### Crystals of space group I4/mmm: elastic constant C33 and volume per atom

The table lists the elastic constant C33 and volume per atom of 15 crystals of space group I4/mmm, calculated with PBE in the unnamed plane-wave code. The mean atomic mass column is taken from the formulas rather than computed. Because PBE usually gives slightly larger volumes than measured, the densities here are likely slightly too low.

```json
[
  {"crystal": "Sc3BN4", "mean atomic mass (u)": 25.21, "C33 (GPa)": 587, "volume per atom (Å³)": 10.643},
  {"crystal": "Sc3AlN4", "mean atomic mass (u)": 27.23, "C33 (GPa)": 394, "volume per atom (Å³)": 10.840},
  {"crystal": "Sc3GaN4", "mean atomic mass (u)": 32.58, "C33 (GPa)": 335, "volume per atom (Å³)": 11.143},
  {"crystal": "Sc4InN5", "mean atomic mass (u)": 36.47, "C33 (GPa)": 325, "volume per atom (Å³)": 11.814},
  {"crystal": "Sc3InN4", "mean atomic mass (u)": 38.21, "C33 (GPa)": 323, "volume per atom (Å³)": 11.886},
  {"crystal": "YSc4N5", "mean atomic mass (u)": 33.88, "C33 (GPa)": 364, "volume per atom (Å³)": 12.213},
  {"crystal": "Sr4TaNbAl2O12", "mean atomic mass (u)": 43.51, "C33 (GPa)": 260, "volume per atom (Å³)": 12.341},
  {"crystal": "TaAl2Ni", "mean atomic mass (u)": 73.40, "C33 (GPa)": 215, "volume per atom (Å³)": 14.800},
  {"crystal": "LaC2", "mean atomic mass (u)": 54.31, "C33 (GPa)": 342, "volume per atom (Å³)": 17.110},
  {"crystal": "Bi2SeO2", "mean atomic mass (u)": 105.79, "C33 (GPa)": 114, "volume per atom (Å³)": 19.146},
  {"crystal": "Y2Ga5In", "mean atomic mass (u)": 80.16, "C33 (GPa)": 111, "volume per atom (Å³)": 20.625},
  {"crystal": "In4Cu", "mean atomic mass (u)": 104.57, "C33 (GPa)": 46, "volume per atom (Å³)": 23.603},
  {"crystal": "YScPb", "mean atomic mass (u)": 113.69, "C33 (GPa)": 140, "volume per atom (Å³)": 27.517},
  {"crystal": "Cs4RbCa2As3", "mean atomic mass (u)": 92.20, "C33 (GPa)": 31, "volume per atom (Å³)": 39.877},
  {"crystal": "Cs2HgPdI6", "mean atomic mass (u)": 133.42, "C33 (GPa)": 25, "volume per atom (Å³)": 44.889}
]
```

Of all entries, Sc3BN4 has the highest elastic constant C33, at 587 GPa, and Cs2HgPdI6 the lowest, at 25 GPa. Crystals with a higher mean atomic mass tend to have a lower elastic constant C33. Despite a mean atomic mass of 113.69 u, higher than the 92.20 u of Cs4RbCa2As3, YScPb has an elastic constant C33 of 140 GPa, which is higher than the 31 GPa of Cs4RbCa2As3. For the 6 crystals that contain nitrogen, the mean elastic constant C33 is 388 GPa, compared with 143 GPa for all other entries. The series Sc3BN4 587 GPa, Sc3AlN4 394 GPa, Sc3GaN4 335 GPa, Sc3InN4 323 GPa shows the elastic constant C33 going down at each step down the group.